# Crystals of space group P3m1 that contain sulfur: band gaps

Calculated values (PBEsol, Quantum ESPRESSO) of the band gaps are tabulated for 9 crystals of space group P3m1 that contain sulfur. The crystal structures had been relaxed beforehand with PBE. Mean atomic masses are taken from the formulas, not from the calculations.

| crystal | band gap (eV) | mean atomic mass (u) |
|---|---|---|
| MgZnCdS3 | 1.47 | 49.71 |
| Zn2BeHgS4 | 0.92 | 58.58 |
| CuInS2 | 0.00 | 60.62 |
| Zn5CdSe3S3 | 1.01 | 64.37 |
| Zn5PbSe3S3 | 0.70 | 72.27 |
| Zn3Cd3Se5S | 0.52 | 80.02 |
| YAuS2 | 0.00 | 87.50 |
| ZnCd3Hg2Se5S | 0.00 | 102.56 |
| MgHg3Se2S2 | 0.00 | 106.02 |

- The 6 crystals that contain zinc have a mean band gap of 0.77 eV, the others one of 0.00 eV.
- A higher mean atomic mass tends to go with a smaller band gap, though not in every case.
- An exception is Zn3Cd3Se5S: its mean atomic mass is higher than that of CuInS2 (80.02 u against 60.62 u), yet its band gap is larger (0.52 eV against 0.00 eV).

The band gaps obtained with PBEsol are usually underestimated relative to measurement.